Computed maximum atomic spin moment and gap between filled and empty levels for point defects in crystals that contain magnesium

Each row of the table is one of 8 point defects in crystals that contain magnesium. The columns give the maximum atomic spin moment and gap between filled and empty levels. These are results of PBEsol0 calculations in VASP 6.6.1. The structures used here come from an earlier relaxation with PBEsol.

```
crystal     crystal structure                                                             defect  max. spin moment of an atom (μB)  gap between filled and empty levels (eV)
CaMgO2                   R-3m                                       Mg vacancy, cell of 27 atoms                              0.26                                       0.0
MgZnSi2N4                  Pc                                          C-doped, cell of 32 atoms                              0.35                                       2.7
BaSrMgTeO6              F-43m                                                            16.7% N                              0.58                                       1.7
Mg3ZnO4                  R-3m                                       Zn vacancy, cell of 31 atoms                              0.25                                       0.0
Mg3CdO4                P4/mmm  Fe-doped, −2% biaxial strain in the (001) plane, cell of 32 atoms                              3.67                                       2.7
MgV2O6                   C2/m                                                            16.7% N                              0.61                                       3.2
MgZn2O3                  P3m1                                         Mn-doped, cell of 36 atoms                              4.47                                       2.6
MgO                 rock salt                                          P-doped, cell of 32 atoms                              0.33                                       0.0
```

No crystal in the table has a maximum atomic spin moment above that of Mn-doped MgZn2O3, which is 4.47 μB. No crystal has one below that of the Zn vacancy in Mg3ZnO4, which is 0.25 μB. The maximum atomic spin moment and the gap between filled and empty levels tend to rise together. There may be exceptions. Compare Mn-doped MgZn2O3 with MgV2O6 with 16.7% N. Mn-doped MgZn2O3 has a maximum atomic spin moment of 4.47 μB, MgV2O6 with 16.7% N one of 0.61 μB. Still, Mn-doped MgZn2O3 has a smaller gap between filled and empty levels, with 2.6 eV against 3.2 eV.